### Crystals of space group I-42m that contain selenium: lattice parameter c and volume per atom

Listed are 16 crystals of space group I-42m that contain selenium with their lattice parameter c and volume per atom, as calculated with LDA in SIESTA 5.4.2. The mean atomic mass column follows directly from each formula and was not calculated.

```
crystal     mean atomic mass (u)    c (Å)  volume per atom (Å³)
Cu2ZnSnSe4                  78.4  11.2949                 22.61
AgAu2PSe4                  106.1  11.1184                 24.19
Cs2RbTaSe8                  97.0   9.6974                 30.82
Cd4TeSeS2                   90.0  11.9776                 27.00
ZnCu2GeSe4                  72.6  11.0840                 21.51
Cu2AgPSe4                   72.7  10.3621                 21.27
Cu3AsSe4                    72.7  11.0001                 21.19
CdCu2GeSe4                  78.5  11.0082                 22.59
Cu3SbSe4                    78.5  11.2078                 22.26
CdAu2GeSe4                 111.9  11.7416                 25.57
Pd4Se3O                     84.8  13.1836                 17.85
Li2AgPSe4                   58.6  10.4926                 22.06
ZnCd3Se4                    89.8   9.0954                 22.63
AlCd2AgSe4                  84.4  11.4876                 25.58
Pd4SeO3                     69.1  11.5319                 13.95
Zn2AlAgSe4                  72.7  11.1579                 23.04
```

Crystals with a higher mean atomic mass mostly have a larger volume per atom. Pd4Se3O departs from this. Its mean atomic mass is higher than that of Zn2AlAgSe4 (84.8 u against 72.7 u), yet its volume per atom is smaller (17.85 Å³ against 23.04 Å³).

Not all of these crystals are necessarily possible to make. Calculations like these do not decide this, and some exist only on paper.